The table below lists the maximum shift of a host atom, outward shift of the neighbours and defect formation energy of 11 copper vacancies. I calculated all values with PET-MAD-S 1.6 in UPET.

| crystal | crystal structure | defect | max. shift of a host atom (Å) | mean outward shift of neighbours (Å) | defect formation energy (eV) |
|---|---|---|---|---|---|
| CuW | P4/mmm | Cu vacancy, cell of 31 atoms | 0.07 | −0.02 | 2.00 |
| MgZrCu2C2 | P4/mmm | Cu vacancy, cell of 23 atoms | 0.06 | 0.01 | 1.96 |
| LiCu3 | I4/mmm | Cu vacancy (site 1 of 2), −0.5% biaxial strain in the (110) plane, cell of 31 atoms | 0.14 | −0.02 | 1.16 |
| LuCu5 | F-43m | Cu vacancy (6-fold site), cell of 23 atoms | 0.06 | −0.05 | 1.09 |
| Cu2NF | P-4m2 | Cu vacancy, cell of 31 atoms | 0.30 | 0.06 | 1.06 |
| Cu6SeS5 | P3m1 | Cu vacancy (site 1 of 6), cell of 35 atoms | 0.10 | 0.06 | 1.04 |
| Al3Cu | C2/m | Cu vacancy, cell of 47 atoms | 0.06 | −0.01 | 1.03 |
| AlNiCuAg | F-43m | Cu vacancy, cell of 31 atoms | 0.24 | −0.10 | 0.64 |
| Cu3Se2 | P-42_1m | Cu vacancy (7-fold site), cell of 29 atoms | 0.09 | −0.06 | 0.56 |
| TiCu4As2P2 | P4/mmm | Cu vacancy, cell of 35 atoms | 0.51 | −0.13 | 0.47 |
| BaGaCuP2 | I-4m2 | Cu vacancy, cell of 24 atoms | 0.11 | 0.04 | 0.30 |

In this table I find no clear relation between the outward shift of the neighbours and the defect formation energy.